# Computed densities of states at the Fermi level across crystals that contain platinum

The table lists the densities of states at the Fermi level of 6 crystals that contain platinum, calculated with PBEsol in FLEUR MaX-R8.1. Before these calculations, the structures were relaxed with LDA, which is a different method. Unlike the other columns, the mean atomic mass was not calculated but taken from the formula.

```
crystal   structure  DOS at the Fermi level (states/eV per atom)  mean atomic mass (u)
Ag2Au3Pt       P4mm                                        0.346                   167
NiPt        WC type                                        1.724                   127
PtMo3         Pm-3n                                        0.866                   121
PtRh2Ru3       P3m1                                        1.158                   117
Cu3Ag2Pt       P4mm                                        0.303                   100
CoNiCuPt       Pmmm                                        1.340                    94
```

The density of states at the Fermi level is highest for NiPt and lowest for Cu3Ag2Pt. In this table, the mean atomic mass and the density of states at the Fermi level show no clear relation.